For 14 tantalum-doped crystals, the distance to the site's neighbours and substitution energy were calculated with PBE using Quantum ESPRESSO 7.5, and the results are given below.

```
crystal,crystal structure,defect,mean distance to neighbours (Å),substitution energy (eV)
NbCr2,cubic Laves,"Ta-doped, cell of 24 atoms",2.9062,-0.25
Nb,bcc,"Ta-doped, cell of 32 atoms",2.8743,-0.01
ScNi2,cubic Laves,"Ta-doped, cell of 24 atoms",2.8601,1.13
V,bcc,"Ta-doped, cell of 32 atoms",2.6705,0.23
WMoN2,P6_3/mmc,"Ta-doped, cell of 32 atoms",2.2397,-1.22
NbN,WC type,"Ta-doped, cell of 36 atoms",2.2237,-0.01
NbVN2,Pmm2,"Ta-doped, cell of 32 atoms",2.1722,-0.15
ScN,rock salt,"Ta-doped, cell of 32 atoms",2.1674,0.49
TiN,rock salt,"Ta-doped, cell of 32 atoms",2.1489,1.53
Ir3WO8,Immm,"Ta-doped, cell of 24 atoms",2.0168,-5.85
GeSn3O8,Immm,"Ta-doped, cell of 24 atoms",2.0137,-3.45
BaTiO3,R3m,"Ta-doped, cell of 35 atoms",2.0134,0.65
Zr3HfO8,Amm2,"Ta-doped, cell of 24 atoms",2.0037,3.37
WO3,P4/nmm,"Ta-doped, cell of 32 atoms",1.9474,-0.62
```

The calculated distance to the site's neighbours was largest for Ta-doped NbCr2 (2.9062 Å) and smallest for Ta-doped WO3 (1.9474 Å). No clear relation between distance to the site's neighbours and substitution energy was seen in this table.

The defects were neutral, and their energies were for atoms exchanged with the pure elements.